# Calculated density, shear modulus, maximum zone-centre phonon frequency without LO shift and bulk modulus of crystals that contain carbon

Below are 13 crystals that contain carbon. Their density, shear modulus, maximum zone-centre phonon frequency without LO shift and bulk modulus come from calculations with PET-OMat-S in UPET 0.3.1.

```json
[
  {"crystal": "HfTa3CN3 (Amm2)", "density (g/cm³)": 14.4, "shear modulus (GPa)": 120, "max. phonon at Γ, no LO shift (cm⁻¹)": 710, "bulk modulus (GPa)": 296.1},
  {"crystal": "Ta5MoC3N3 (Imm2)", "density (g/cm³)": 12.7, "shear modulus (GPa)": 161, "max. phonon at Γ, no LO shift (cm⁻¹)": 755, "bulk modulus (GPa)": 290.5},
  {"crystal": "VWC (Pna2_1)", "density (g/cm³)": 11.6, "shear modulus (GPa)": 136, "max. phonon at Γ, no LO shift (cm⁻¹)": 763, "bulk modulus (GPa)": 279.4},
  {"crystal": "TaNbV2C4 (C2/m)", "density (g/cm³)": 8.6, "shear modulus (GPa)": 177, "max. phonon at Γ, no LO shift (cm⁻¹)": 673, "bulk modulus (GPa)": 281.2},
  {"crystal": "PrMn3C2 (P6/mmm)", "density (g/cm³)": 8.1, "shear modulus (GPa)": 94, "max. phonon at Γ, no LO shift (cm⁻¹)": 517, "bulk modulus (GPa)": 197.5},
  {"crystal": "Zr4Nb2C3N3 (P3m1)", "density (g/cm³)": 7.2, "shear modulus (GPa)": 150, "max. phonon at Γ, no LO shift (cm⁻¹)": 611, "bulk modulus (GPa)": 244.7},
  {"crystal": "Mn4C (Pm-3m)", "density (g/cm³)": 7.1, "shear modulus (GPa)": 118, "max. phonon at Γ, no LO shift (cm⁻¹)": 742, "bulk modulus (GPa)": 226.0},
  {"crystal": "HfTi4C2N3 (Imm2)", "density (g/cm³)": 7.0, "shear modulus (GPa)": 174, "max. phonon at Γ, no LO shift (cm⁻¹)": 663, "bulk modulus (GPa)": 254.4},
  {"crystal": "TiWSiC3 (P3m1)", "density (g/cm³)": 6.7, "shear modulus (GPa)": 58, "max. phonon at Γ, no LO shift (cm⁻¹)": 758, "bulk modulus (GPa)": 191.0},
  {"crystal": "TiGe3C4 (P3m1)", "density (g/cm³)": 5.2, "shear modulus (GPa)": 97, "max. phonon at Γ, no LO shift (cm⁻¹)": 729, "bulk modulus (GPa)": 159.7},
  {"crystal": "TaSi5C6 (P3m1)", "density (g/cm³)": 4.9, "shear modulus (GPa)": 129, "max. phonon at Γ, no LO shift (cm⁻¹)": 869, "bulk modulus (GPa)": 201.7},
  {"crystal": "Sc3CoB2C2 (Imm2)", "density (g/cm³)": 4.2, "shear modulus (GPa)": 86, "max. phonon at Γ, no LO shift (cm⁻¹)": 1096, "bulk modulus (GPa)": 154.4},
  {"crystal": "Si9SnC2 (Cm)", "density (g/cm³)": 3.1, "shear modulus (GPa)": 59, "max. phonon at Γ, no LO shift (cm⁻¹)": 711, "bulk modulus (GPa)": 99.2}
]
```

Of all the crystals, HfTa3CN3 has the highest density (14.4 g/cm³). Si9SnC2 has the lowest density (3.1 g/cm³). In most cases, a higher density goes with a higher bulk modulus. There may be exceptions. The trend does not hold for PrMn3C2 and HfTi4C2N3. PrMn3C2 has a density of 8.1 g/cm³ and HfTi4C2N3 one of 7.0 g/cm³. Still, the bulk modulus of PrMn3C2 is lower: 197.5 GPa against 254.4 GPa. The 4 crystals that contain nitrogen have a mean density of 10.3 g/cm³. For the rest, the mean is 6.6 g/cm³.